**Minimum direct gap and effective electron mass for a set of crystals of space group R3m that contain oxygen**

Calculations with AM05 in SIESTA were carried out for 10 crystals of space group R3m that contain oxygen, and the resulting minimum direct gap and effective electron mass are collected in the table.

```
crystal,minimum direct gap (eV),electron mass (mₑ)
AlInO3,2.262,0.255
CsClO3,4.946,1.454
MgZnO2,1.789,0.244
ScInCdO4,1.303,0.234
NaHO,3.422,0.438
LaTa3Pb3O12,2.988,0.636
Ca3LaTa3O12,3.104,0.740
BaTiO3,2.747,1.052
Sr2SeSO2,0.544,0.616
InGaZnO4,1.242,0.187
```

In terms of effective electron mass, CsClO3 comes out on top with 1.454 mₑ, and InGaZnO4 at the bottom with 0.187 mₑ. Effective electron mass and minimum direct gap follow each other loosely: the crystals with a larger effective electron mass are mostly those with a larger minimum direct gap.

An exception is found for BaTiO3 and NaHO: BaTiO3 has the larger effective electron mass of the two (1.052 mₑ against 0.438 mₑ), yet its minimum direct gap is smaller (2.747 eV against 3.422 eV). When only the 3 crystals that contain indium are considered, the mean effective electron mass is 0.225 mₑ. The rest average 0.740 mₑ.